**Entropy at 298 K and density of crystals of space group Im-3m that contain silver**

Listed here are 8 crystals of space group Im-3m that contain silver with their entropy at 298 K and density, calculated with PET-OMAD-S in UPET.

```
crystal,entropy at 298 K (J/(K·mol of atoms)),density (g/cm³)
Mg3CdAg4,39.6,7.21
Mg4AgAu3,39.4,9.55
Sc4Ag3Rh,39.1,6.85
Sc4Cu3Ag,37.9,5.74
Mg4TlAg3,40.6,6.87
YSc3Ag4,42.0,6.71
Mg4Ag3Au,38.0,7.32
Sc4AgRh3,34.2,7.37
```

The density ranges from 5.74 g/cm³ for Sc4Cu3Ag to 9.55 g/cm³ for Mg4AgAu3. The entropy at 298 K shows no clear trend with the density.